The table lists the formation energy and minimum direct gap of 13 crystals of space group P4/mmm, calculated with LAK in VASP. The mean atomic mass is not a result of the calculations. It follows from the formula.

```
crystal,formation energy (eV/atom),minimum direct gap (eV),mean atomic mass (u)
La2ScAlO6,-3.6742,3.50,44.6
Ba2ZrHfO6,-3.7161,4.18,64.0
ZrTiPb2O6,-2.7150,2.25,64.9
CaTi2PbO6,-3.0378,2.59,43.9
ZrHfPb2O6,-2.8645,2.94,78.0
La2YAlO6,-3.4420,2.41,49.0
BaSrHf2O6,-3.7515,4.48,67.8
BaHf2PbO6,-3.3451,4.32,79.8
TaAlPb2O6,-2.5509,2.16,71.8
LaYAl2O6,-3.6041,4.19,37.8
ZrSnPb2O6,-2.2434,3.11,72.0
SrCaZr2O6,-3.5318,4.37,40.6
CsRbPb2Br6,-1.6228,2.40,111.2
```

CsRbPb2Br6 marks the upper end of the formation energy range with -1.6228 eV/atom, and BaSrHf2O6 the lower end with -3.7515 eV/atom. A higher formation energy mostly goes with a smaller minimum direct gap. BaHf2PbO6 and La2ScAlO6 do not follow this: BaHf2PbO6 has the higher formation energy (-3.3451 eV/atom against -3.6742 eV/atom), but its minimum direct gap is larger (4.32 eV against 3.50 eV). Averaged over the 7 crystals that contain lead, the formation energy is -2.6256 eV/atom, against -3.6200 eV/atom for the rest.